### Computed band gaps of selected crystals of 5 elements

We calculated the band gaps of 11 crystals of 5 elements with HSE06@PBE in GPAW, and the table summarizes the results. We took the structures as relaxed with PBEsol and did not relax them again. The mean atomic mass is included for reference. It is fixed by the formula, not computed.

| crystal | band gap (eV) | mean atomic mass (u) |
|---|---|---|
| BaAlBO3F2 (P-62c) | 8.4 | 32.6 |
| KZn2BCl2O3 (R32) | 5.7 | 33.3 |
| NaTaNbAgO6 (R3) | 4.8 | 50.1 |
| Cs2Ag4IBrCl4 (Pm) | 3.4 | 87.2 |
| ZrHfW2N4O4 (Cm) | 2.4 | 63.1 |
| Ag5PS4ICl (Pm) | 2.3 | 71.7 |
| ZrSi3GeSnN8 (R3m) | 2.2 | 34.2 |
| Rb2SeS2N2O3 (Pm) | 2.0 | 39.0 |
| Al2GaIn3As3P3 (Cm) | 1.8 | 65.5 |
| AlGaAg2As2I2 (C2) | 1.4 | 89.5 |
| Sn2Pb4TeSe2S3 (Cm) | 0.4 | 120.7 |

Crystals with a higher mean atomic mass mostly have a smaller band gap, though this is a tendency and not a strict rule. The trend does not hold for Cs2Ag4IBrCl4 and Rb2SeS2N2O3. The mean atomic mass is 87.2 u for Cs2Ag4IBrCl4 and 39.0 u for Rb2SeS2N2O3, while the band gap is 3.4 eV and 2.0 eV respectively, so the band gap of Cs2Ag4IBrCl4 is larger. The 5 crystals that contain oxygen have a mean band gap of 4.7 eV, compared with 1.9 eV for the others. Looking at the band gap column, the largest value is 8.4 eV for BaAlBO3F2 and the smallest is 0.4 eV for Sn2Pb4TeSe2S3.